Computed bulk modulus and band gap for crystals of two elements

The bulk modulus and band gap given here for 10 crystals of two elements are results of PBE+rVV10L calculations run in VASP. The mean atomic mass is given by the composition and needs no calculation.

```
crystal,bulk modulus (GPa),band gap (eV),mean atomic mass (u)
MgCl2 (CdI2 type),17.08,5.44,32
AlN (rock salt),254.94,4.44,20
MgBr2 (CdI2 type),16.73,4.26,61
MoSe2 (R3m),42.04,0.90,85
SnC (wurtzite),130.01,0.80,65
CdSe (wurtzite),47.99,0.51,96
MoSe2 (CdI2 type),40.17,0.00,85
InAs (rock salt),65.50,0.00,95
SnAs (rock salt),69.02,0.00,97
AlCu (P4/mmm),112.10,0.00,45
```

The band gap tends to fall as the mean atomic mass rises across the table. The tendency does not hold for MoSe2 (R3m) and AlCu. Although MoSe2 (R3m) has a higher mean atomic mass, 85 u against 45 u, its band gap of 0.90 eV is larger than the 0.00 eV of AlCu.